Density of states near the Fermi level and substitution energy in a set of oxygen-doped crystals

This table gives calculated values of the density of states near the Fermi level and substitution energy for 8 oxygen-doped crystals, with every calculation done in VASP at the r2SCAN level.

| crystal | crystal structure | defect | DOS within 0.4 eV of the Fermi level (states/eV per atom) | substitution energy (eV) |
|---|---|---|---|---|
| Ti8C5 | R-3m | O-doped, cell of 26 atoms | 0.448 | −4.04 |
| ZrTi4N5 | R-3m | O-doped, cell of 40 atoms | 0.392 | −1.65 |
| TaWC | P3m1 | O-doped, cell of 27 atoms | 0.381 | −0.06 |
| Zr4Hf3N7 | C2/m | O-doped, cell of 28 atoms | 0.305 | −1.34 |
| Ti2CN | Pmmn | O-doped, cell of 32 atoms | 0.292 | −1.95 |
| MgZrInC | P-6m2 | O-doped, cell of 32 atoms | 0.266 | −4.11 |
| ZrHf3C2N2 | I4/mmm | O-doped, cell of 32 atoms | 0.212 | −1.54 |
| Ta2NbN3 | Amm2 | O-doped, cell of 30 atoms | 0.091 | −0.72 |

The density of states near the Fermi level ranges from 0.091 states/eV per atom for O-doped Ta2NbN3, which has the lowest density of states near the Fermi level, up to 0.448 states/eV per atom for O-doped Ti8C5, which has the highest density of states near the Fermi level. In this table, the density of states near the Fermi level and the substitution energy do not seem to be related in any clear way. Among the 3 crystals that contain titanium, the density of states near the Fermi level averages 0.377 states/eV per atom, whereas the other crystals average 0.251 states/eV per atom. All defects considered here are neutral, and their energies refer to atoms exchanged with the pure elements.